This data set lists the mean nearest-neighbour distance, density of states near the Fermi level and surface energy of 13 films that contain nitrogen. All values were calculated with PBE in Quantum ESPRESSO 7.5.

| crystal | crystal structure | film | mean nearest-neighbour distance (Å) | DOS within 0.2 eV of the Fermi level (states/eV per atom) | surface energy (J/m²) |
|---|---|---|---|---|---|
| HfNb3N4(100) | Imm2 | 6.0 Å | 2.085 | 0.58 | 2.39 |
| Ni3N(11-20) | P6_322 | 11.5 Å | 1.859 | 0.72 | 1.75 |
| MoN(11-20) | P6_3/mmc | 7.2 Å | 2.101 | 0.62 | 2.29 |
| VMnN2(11-20) | R-3m | 5.8 Å | 1.914 | 0.66 | 1.33 |
| TiMoN2(10-10) | P-3m1 | 9.9 Å | 2.088 | 0.44 | 1.86 |
| ZrTiNb2N4(010) | C2/m | 7.8 Å | 2.071 | 0.57 | 2.49 |
| Zr3Ti2N5(100) | C2/m | 10.6 Å | 2.118 | 0.45 | 1.68 |
| Ta3CN2(010) | Amm2 | 4.6 Å | 2.024 | 1.06 | 3.14 |
| ZrMoN2(11-20) | P-6m2 | 4.5 Å | 2.055 | 0.59 | 1.53 |
| ZrHfNbN3(100) | P2_1/m | 11.2 Å | 2.147 | 0.49 | 2.37 |
| ZrN(001) | rock salt | 6.9 Å | 2.233 | 0.33 | 1.37 |
| TaWN2(11-20) | P3m1 | 9.2 Å | 2.000 | 0.44 | 1.08 |
| Zr3CN2(001) | Immm | 9.9 Å | 2.238 | 0.43 | 2.36 |

There is a broad tendency for a larger mean nearest-neighbour distance to go with a lower density of states near the Fermi level. One counter-example is MoN(11-20), whose mean nearest-neighbour distance of 2.101 Å is larger than the 2.000 Å of TaWN2(11-20). Even so, its density of states near the Fermi level is higher, at 0.62 states/eV per atom compared with 0.44 states/eV per atom.